Calculated density, formation energy and volume per atom for crystals of two elements

This page collects 17 crystals of two elements together with their density, formation energy and volume per atom, which we calculated with MACE-MPA-0 using MACE. The mean atomic mass is included for reference and is fixed by the formula, not by any calculation.

| crystal | density (g/cm³) | mean atomic mass (u) | formation energy (eV/atom) | volume per atom (Å³) |
|---|---|---|---|---|
| BN (WC type) | 3.6 | 12.4 | 1.2038 | 5.758 |
| MoPb2 (I4/mmm) | 12.6 | 170.1 | 0.6465 | 22.487 |
| NiC (Cmcm) | 7.3 | 35.4 | 0.6045 | 8.083 |
| CoRu3 (Pmm2) | 11.4 | 90.5 | 0.0870 | 13.155 |
| AuSb4 (Ccce) | 8.3 | 136.8 | 0.0840 | 27.278 |
| InCu2 (C2/m) | 8.5 | 80.6 | 0.0732 | 15.661 |
| ZrTi (C2/m) | 5.7 | 69.5 | 0.0503 | 20.294 |
| Ta3Ni (Cu3Au type) | 15.7 | 150.4 | 0.0474 | 15.867 |
| MgAl (Fd-3m) | 2.2 | 25.6 | 0.0428 | 19.463 |
| KIn4 (I4/mmm) | 5.2 | 99.7 | -0.1416 | 31.911 |
| Ni3Sb (Pmmn) | 9.6 | 74.5 | -0.1504 | 12.863 |
| Al5Rh (R-3c) | 4.4 | 39.6 | -0.3378 | 14.932 |
| WP2 (P6_3/mmc) | 8.4 | 81.9 | -0.3725 | 16.262 |
| Zr3Pt (P6_3/mmc) | 9.5 | 117.2 | -0.4193 | 20.549 |
| Bi2O3 (P4_2/mcm) | 8.7 | 93.2 | -1.2561 | 17.729 |
| Ta2O5 (Pmmn) | 7.4 | 63.1 | -3.0377 | 14.201 |
| Ta2O5 (Cmmm) | 7.4 | 63.1 | -3.0377 | 14.200 |

The formation energy does not follow the volume per atom in any recognisable pattern across this set. The 3 crystals that contain oxygen have a mean formation energy of -2.4438 eV/atom, while the others average 0.1013 eV/atom.